Current results on formation energies for crystals of space group P-6m2 that contain gallium

I have now computed formation energies for 17 crystals of space group P-6m2 that contain gallium with PBE, running SIESTA, and the results are collected in the following table. The mean atomic mass in the table is not a calculated result. It follows directly from the formula of each crystal.

```
crystal,formation energy (eV/atom),mean atomic mass (u)
GaAlN2,-0.85,31
Sc5GaN6,-1.73,32
Mg14GaSb,-0.05,33
ScGaN2,-1.12,36
YGaN2,-0.89,47
GaInN2,0.00,53
MgMn6AlGa2As3,-0.16,57
AlGaSbN,0.68,58
AlGa3,0.04,59
Ti6GaSn,-0.28,59
HfGaP2F,-1.04,66
HfGaAs2F,-0.93,83
LiHfGa,-0.21,85
Zr6GaSn,-0.32,92
HfGaAu,-0.49,148
HfGaHg,-0.29,150
Hf6GaSn,-0.21,157
```

As far as these results go, there is no clear link between mean atomic mass and formation energy. Replacing one element by the members below it in its group moves the formation energy up at some steps and down at others: Ti6GaSn −0.28 eV/atom, Zr6GaSn −0.32 eV/atom, Hf6GaSn −0.21 eV/atom.

Of the crystals in the table, AlGaSbN has the highest formation energy (0.68 eV/atom) and Sc5GaN6 the lowest formation energy (−1.73 eV/atom). Among the crystals that contain aluminium, 4 in all, the formation energy averages −0.07 eV/atom, against −0.58 eV/atom for the others.